**Crystals of space group R3m that contain nitrogen: shear modulus, elastic constant C44 and elastic constant C12**

The table lists shear modulus, elastic constant C44 and elastic constant C12 for 9 crystals of space group R3m that contain nitrogen, all calculated with PET-MAD-S 1.6 in UPET.

| crystal | shear modulus (GPa) | C44 (GPa) | C12 (GPa) |
|---|---|---|---|
| AlIn4Sb3N2 | 21.1 | 22.6 | 43.4 |
| BaSrBrN | 24.4 | 24.9 | 26.2 |
| Mg2AuN | 45.7 | 34.7 | 54.9 |
| AlIn4N5 | 60.3 | 50.1 | 102.7 |
| Al7P3N4 | 67.3 | 57.8 | 65.6 |
| Y2ScInN4 | 103.9 | 90.6 | 94.8 |
| GaAlN2 | 121.8 | 104.1 | 114.5 |
| Sc2AlGaN4 | 145.7 | 127.4 | 135.7 |
| TiTaNb2N4 | 103.4 | 156.2 | 159.6 |

Crystals with a higher elastic constant C12 tend to have a higher elastic constant C44 as well, though not in every case. An exception is AlIn4Sb3N2 against BaSrBrN. Its elastic constant C12 is higher (43.4 GPa against 26.2 GPa), yet its elastic constant C44 is lower (22.6 GPa against 24.9 GPa).